# Computed density, minimum direct gap and lattice parameter a for crystals with the antifluorite structure

The density, minimum direct gap and lattice parameter a of 9 crystals with the antifluorite structure are given below. Each value is a calculated result. The calculations used r2SCAN+rVV10 in VASP 6.6.1.

| crystal | density (g/cm³) | minimum direct gap (eV) | a (Å) |
|---|---|---|---|
| Li2O | 2.084 | 6.3 | 4.567 |
| Be2C | 2.465 | 4.6 | 4.326 |
| Li2Te | 3.436 | 3.8 | 6.491 |
| K2Te | 2.544 | 2.6 | 8.130 |
| Cs2Te | 3.734 | 2.5 | 8.878 |
| Mg2Si | 2.019 | 2.5 | 6.319 |
| Rb2Te | 3.240 | 2.4 | 8.490 |
| Mg2C | 2.547 | 2.0 | 5.407 |
| Mg2Ge | 3.158 | 1.7 | 6.342 |

Of all crystals here, Cs2Te has the largest lattice parameter a. Its value is 8.878 Å. The smallest lattice parameter a is that of Be2C, at 4.326 Å. The lattice parameter a mostly grows with the density. A few crystals may break this pattern.

Be2C and Mg2Si go against this tendency. Be2C has the higher density, 2.465 g/cm³ against 2.019 g/cm³. Yet its lattice parameter a is smaller, 4.326 Å against 6.319 Å. K2Te and Mg2C have nearly the same density, 2.544 g/cm³ and 2.547 g/cm³. Their lattice parameter a differs clearly, 8.130 Å against 5.407 Å.